The table lists the Grüneisen parameter, longitudinal speed of sound and entropy at 298 K of 10 crystals of space group P-3m1. All values were calculated with PBEsol in VASP 6.6.1.

```
crystal   Grüneisen parameter at 300 K  longitudinal speed of sound (km/s)  entropy at 298 K (J/(K·mol of atoms))
Cd3TeSe2                           2.5                                 3.8                                   47.4
BaCd2Sb2                           1.3                                 3.1                                   48.9
Sc2AlNi3                           1.8                                 6.0                                   31.4
Li2MgAg3                           1.9                                 3.6                                   35.6
Sc3Au2Rh                           1.8                                 4.3                                   41.7
Al3Pt2                             1.9                                 5.3                                   29.7
Sc3Ag2Ir                           1.9                                 4.5                                   39.4
Y3In2Ag                            1.5                                 3.9                                   47.0
Ca3Tl2Cd                           1.5                                 3.2                                   47.1
Sc3Au2Pt                           2.5                                 4.1                                   45.7
```

By longitudinal speed of sound, Sc2AlNi3 comes out on top with 6.0 km/s and BaCd2Sb2 at the bottom with 3.1 km/s. As a rule, a higher longitudinal speed of sound comes with a lower entropy at 298 K here, with some exceptions.

Sc3Au2Pt and Li2MgAg3 run the other way. The longitudinal speed of sound of Sc3Au2Pt, at 4.1 km/s, is higher than the 3.6 km/s of Li2MgAg3, yet the entropy at 298 K of Sc3Au2Pt is higher, at 45.7 J/(K·mol of atoms) against 35.6 J/(K·mol of atoms). Crystals that contain cadmium (3 of them) average 3.4 km/s in longitudinal speed of sound, against 4.5 km/s for the remainder.